Volume per atom, elastic constant C33 and elastic constant C12 of crystals of space group I-4m2: calculated values

The table below gives the volume per atom, elastic constant C33 and elastic constant C12 of 9 crystals of space group I-4m2, calculated with SevenNet-l3i5 in SevenNet.

```json
[
  {"crystal": "Zr2HfNbN4", "volume per atom (Å³)": 11.8, "C33 (GPa)": 489, "C12 (GPa)": 161.7},
  {"crystal": "VCoB2", "volume per atom (Å³)": 8.5, "C33 (GPa)": 458, "C12 (GPa)": 174.9},
  {"crystal": "ZrHfGe2O8", "volume per atom (Å³)": 12.0, "C33 (GPa)": 421, "C12 (GPa)": 74.6},
  {"crystal": "ZrSi2SnO8", "volume per atom (Å³)": 11.2, "C33 (GPa)": 409, "C12 (GPa)": 57.4},
  {"crystal": "VInSi2O8", "volume per atom (Å³)": 10.5, "C33 (GPa)": 341, "C12 (GPa)": 134.6},
  {"crystal": "ScTaO4", "volume per atom (Å³)": 13.5, "C33 (GPa)": 195, "C12 (GPa)": 100.2},
  {"crystal": "Ti4PC", "volume per atom (Å³)": 15.1, "C33 (GPa)": 129, "C12 (GPa)": 39.1},
  {"crystal": "Al3As2P", "volume per atom (Å³)": 22.5, "C33 (GPa)": 106, "C12 (GPa)": 35.3},
  {"crystal": "BeHg2Te2Se", "volume per atom (Å³)": 29.6, "C33 (GPa)": 62, "C12 (GPa)": 25.5}
]
```

The elastic constant C33 ranges from 62 GPa for BeHg2Te2Se to 489 GPa for Zr2HfNbN4. The elastic constant C12 and the elastic constant C33 tend to rise together: crystals with a higher elastic constant C12 mostly show a higher elastic constant C33.

An exception can be seen in VInSi2O8, whose elastic constant C12 (134.6 GPa) is higher than that of ZrHfGe2O8 (74.6 GPa), while its elastic constant C33 (341 GPa) is lower than that of ZrHfGe2O8 (421 GPa). Another exception is ScTaO4, whose elastic constant C12 of 100.2 GPa is higher than that of ZrSi2SnO8 (57.4 GPa), while its elastic constant C33 (195 GPa) is nonetheless lower than the value for ZrSi2SnO8 (409 GPa). The 3 crystals that contain zirconium have a mean elastic constant C33 of 440 GPa, the others one of 215 GPa.